For 21 films with (11-20) faces, we calculated the electron affinity and ionisation energy with PBE, using GPAW 26.7.0. The results are collected in the following table. Before these calculations, all structures were relaxed with PBEsol.

\begin{tabular}{lrrrr}
\hline
crystal & crystal structure & film & electron affinity (eV) & ionisation energy (eV) \\
\hline
CaSb2O6(11-20) & P-31m & 10.5 Å & 5.314 & 7.1 \\
ScAlO3(11-20) & R3m & 11.2 Å & 2.570 & 6.4 \\
CdZnS2(11-20) & R3m & 5.9 Å & 3.812 & 5.9 \\
Si(11-20) & P6\_3/mmc & 3.8 Å, H-capped & 2.580 & 5.7 \\
Al2AsP(11-20) & R3m & 7.9 Å & 4.332 & 5.6 \\
Ga3AsP2(11-20) & P3m1 & 3.9 Å & 3.684 & 5.5 \\
InAlN2(11-20) & P3m1 & 6.6 Å & 4.227 & 5.4 \\
InN(11-20) & wurtzite & 10.6 Å & 4.900 & 5.3 \\
Cd2SeS(11-20) & R-3m & 7.8 Å & 4.901 & 5.1 \\
Ga2AsN(11-20) & P3m1 & 5.4 Å & 4.401 & 5.0 \\
GaIn2As3(11-20) & P3m1 & 8.4 Å & 3.932 & 4.9 \\
Al3Sb2As(11-20) & P3m1 & 6.4 Å & 4.816 & 4.9 \\
Al2CO(11-20) & R3m & 9.7 Å & 4.742 & 4.9 \\
InBP2(11-20) & P3m1 & 7.2 Å & 4.241 & 4.8 \\
Si3Ge2C(11-20) & P3m1 & 3.6 Å & 4.284 & 4.8 \\
Cd2Si2SbP3(11-20) & – & 8 Å, Sb at the surface & 4.360 & 4.8 \\
VGe2Sb(11-20) & R3m & 3.6 Å & 4.376 & 4.7 \\
ScInN2(11-20) & P3m1 & 7.1 Å & 3.238 & 4.6 \\
CdPbTe2(11-20) & R-3m & 6.6 Å & 4.384 & 4.5 \\
BaAg2S2(11-20) & P-3m1 & 4.3 Å & 2.539 & 3.9 \\
HfSiC2(11-20) & R3m & 6.6 Å & 2.992 & 3.8 \\
\hline
\end{tabular}

In this table, the ionisation energy and the electron affinity show no clear relation. Splitting the table helps here: the 3 crystals that contain oxygen have an average ionisation energy of 6.1 eV, the other crystals one of 5.0 eV.